**Calculated Young's modulus and longitudinal speed of sound for crystals that contain iodine**

I calculated the Young's modulus and longitudinal speed of sound of 12 crystals that contain iodine with PBEsol, using SIESTA 5.4.2, and the table lists the results.

```
crystal          structure  Young's modulus (GPa)  longitudinal speed of sound (km/s)
Li4IN                 R-3m                     60                                 4.9
Ca2PI                 R-3m                     59                                 4.5
Na3IO                Pm-3m                     56                                 4.3
Cu3IO                Pm-3m                     25                                 3.9
K3IO                 Pm-3m                     36                                 3.7
Li4I3Cl              Pm-3m                     40                                 3.4
Ba2PI                 R-3m                     41                                 3.4
Cu4I3Br              P-43m                     37                                 3.3
Rb4IF3               Pm-3m                     28                                 3.2
Cs2YAgI6             Fm-3m                     25                                 2.7
CsI              rock salt                     17                                 2.4
CsTlI3    cubic perovskite                     19                                 2.4
```

A higher Young's modulus mostly goes with a higher longitudinal speed of sound in this table. The tendency does not hold for Cu4I3Br and Cu3IO: with 37 GPa the Young's modulus of Cu4I3Br is higher than the 25 GPa of Cu3IO, while the longitudinal speed of sound of Cu4I3Br, 3.3 km/s, is lower than that of Cu3IO, 3.9 km/s. I find the highest Young's modulus for Li4IN and the lowest for CsI, at 60 GPa and 17 GPa respectively.